# Maximum zone-centre phonon frequency without LO shift, band gap and minimum optical phonon frequency calculated for crystals that contain gallium

The maximum zone-centre phonon frequency without LO shift, band gap and minimum optical phonon frequency of 20 crystals that contain gallium are listed in the table below. All values were calculated at the PBEsol level with VASP.

```
crystal                max. phonon at Γ, no LO shift (cm⁻¹)  band gap (eV)  min. optical phonon at Γ (cm⁻¹)
LaGa6 (Pm-3m)                                           398           0.00                           -64.14
NbGa2 (P6/mmm)                                          217           0.00                            82.22
Ga3InSb4 (Amm2)                                         212           0.00                            30.33
Ga2BiAs (P3m1)                                          240           0.00                            30.80
GaSnTe2 (P4/mmm)                                        103           0.00                            36.57
SrGa2Cd2 (I4/mmm)                                       215           0.00                            65.77
GaBAs2 (R-3m)                                           273           0.00                            58.96
Cr3Ga (Pm-3n)                                           325           0.00                           146.16
Al2GaAsN2 (P3m1)                                        622           0.00                            68.94
Sc2GaInN4 (Pmmm)                                        618           0.29                           -50.62
Ga2InAs2P (I-4m2)                                       334           0.36                            54.79
NbGaPt (half-Heusler)                                   215           0.49                           191.78
Al2Ga2InAs5 (Imm2)                                      374           0.65                            49.51
Ga4As3P (Cm)                                            342           0.70                            54.84
Ga3InN4 (P-4m2)                                         664           0.86                           106.27
YGa2N3 (I-4m2)                                          645           1.05                           120.39
AlGa2InP4 (P-42m)                                       420           1.37                            77.16
Al2GaAsP2 (I-4m2)                                       437           1.40                            90.62
GaInO3 (R32)                                            622           1.59                           129.53
Ga2O3 (C2/c)                                            757           2.48                           107.90
```

- A higher maximum zone-centre phonon frequency without LO shift is generally accompanied by a larger band gap, although the trend is not strict.
- This tendency does not hold for LaGa6 and NbGaPt. Although LaGa6 has the higher maximum zone-centre phonon frequency without LO shift of the two (398 cm⁻¹ against 215 cm⁻¹), its band gap, 0.00 eV, is smaller than that of NbGaPt, 0.49 eV.
- The maximum zone-centre phonon frequency without LO shift of Sc2GaInN4 and GaInO3 is almost the same (618 cm⁻¹ and 622 cm⁻¹), but their band gap differs clearly (0.29 eV and 1.59 eV).

The phonon frequencies are given in the table, with imaginary frequencies shown as negative values. The appearance of an imaginary frequency indicates that the structure is not stable in this form.